# Calculated minimum direct gaps of crystals of space group R-3m

Calculations with mBJ in VASP gave the minimum direct gaps of 9 crystals of space group R-3m. These values are collected in the table. Relaxation of the structures was done first, with r2SCAN. The mean atomic mass was worked out from the formula. The calculations did not produce it.

| crystal | mean atomic mass (u) | minimum direct gap (eV) |
|---|---|---|
| Na4HgSb2 | 77 | 1.714 |
| ScAuS2 | 77 | 2.462 |
| InAuS2 | 94 | 2.107 |
| Pb2SeS | 131 | 1.071 |
| GaCuO2 | 41 | 2.586 |
| TiRuBi2O6 | 66 | 0.349 |
| ZrHfO4 | 56 | 5.083 |
| NaN3 | 16 | 5.715 |
| AlAuS2 | 72 | 2.704 |

The minimum direct gap ranges from 0.349 eV for TiRuBi2O6 to 5.715 eV for NaN3. Where the minimum direct gap is larger, the mean atomic mass is mostly lower. InAuS2 and TiRuBi2O6 break the tendency. With 2.107 eV, the minimum direct gap of InAuS2 is larger than the 0.349 eV of TiRuBi2O6. Its mean atomic mass, 94 u, is higher than the 66 u of TiRuBi2O6.